**Calculated density and mean nearest-neighbour distance for crystals that contain calcium**

Below are 6 crystals that contain calcium with their density and mean nearest-neighbour distance, all computed at the WC level using ABINIT 10.8.3.

| crystal | structure | density (g/cm³) | mean nearest-neighbour distance (Å) |
|---|---|---|---|
| Ca3BiAs | Pm-3m | 4.138 | 2.953 |
| Ca3BiP | Pm-3m | 3.895 | 2.899 |
| Ca3BiN | Pm-3m | 5.007 | 2.624 |
| CaF2 | fluorite | 3.264 | 2.345 |
| Ca2MgO3 | P-3m1 | 3.482 | 2.277 |
| CaSiO3 | cubic perovskite | 4.256 | 1.930 |

Of all entries, Ca3BiAs has the largest mean nearest-neighbour distance, at 2.953 Å, and CaSiO3 the smallest, at 1.930 Å. For these crystals, knowing the density says little about the mean nearest-neighbour distance. The series Ca3BiN 2.624 Å, Ca3BiP 2.899 Å, Ca3BiAs 2.953 Å shows the mean nearest-neighbour distance going up at each step down the group.